In the table, 8 crystals of three elements are listed together with their effective electron mass, formation energy and effective hole mass, obtained from PBEsol+D3 calculations performed in GPAW 26.7.0.

| crystal | electron mass (mₑ) | formation energy (eV/atom) | hole mass (mₑ) |
|---|---|---|---|
| Al3InO6 (R3) | 0.4 | −2.729 | 2.24 |
| CsSrCl3 (cubic perovskite) | 0.4 | −2.480 | 1.97 |
| AlGaCl6 (C2) | 2.0 | −1.470 | 1.50 |
| TeSO6 (R-3) | 0.5 | −0.782 | 2.27 |
| GaInS2 (R3m) | 0.1 | −0.652 | 0.27 |
| GaInS2 (P-3m1) | 0.2 | −0.650 | 0.29 |
| AlInAs2 (P-4m2) | 0.1 | −0.304 | 0.13 |
| Al4Sb3As (Amm2) | 0.1 | −0.163 | 0.19 |

Of the crystals listed, Al4Sb3As has the highest formation energy, −0.163 eV/atom, and Al3InO6 has the lowest formation energy, −2.729 eV/atom. An inverse relation between formation energy and effective hole mass is observed: a higher formation energy mostly goes with a smaller effective hole mass. A counterexample is TeSO6, whose formation energy (−0.782 eV/atom) is higher than that of CsSrCl3 (−2.480 eV/atom) but whose effective hole mass (2.27 mₑ) is larger than the value for CsSrCl3 (1.97 mₑ).